Maximum atomic spin moments of crystals that contain tellurium

The table lists maximum atomic spin moments for 8 crystals that contain tellurium, calculated with WC in FLEUR. Before these calculations, all structures were relaxed with PBE. The mean atomic mass in the table comes from the formula of each crystal rather than from the calculations.

| crystal | structure | mean atomic mass (u) | max. spin moment of an atom (μB) |
|---|---|---|---|
| HoTe | rock salt | 146.26 | 3.3 |
| PrSbTe | P4/nmm | 130.09 | 2.0 |
| Eu3Te2S | P-3m1 | 123.86 | 6.8 |
| Eu2TeS | P4/mmm | 115.90 | 6.8 |
| Fe5NiTe6 | P-3m1 | 91.96 | 1.9 |
| Mn2FeTe3 | R32 | 91.42 | 3.6 |
| MnCrTe2 | P4/mmm | 90.53 | 4.2 |
| Ce2TeO2 | I4/mmm | 87.97 | 0.9 |

Sorting the crystals by mean atomic mass does not bring any clear order into their maximum atomic spin moments.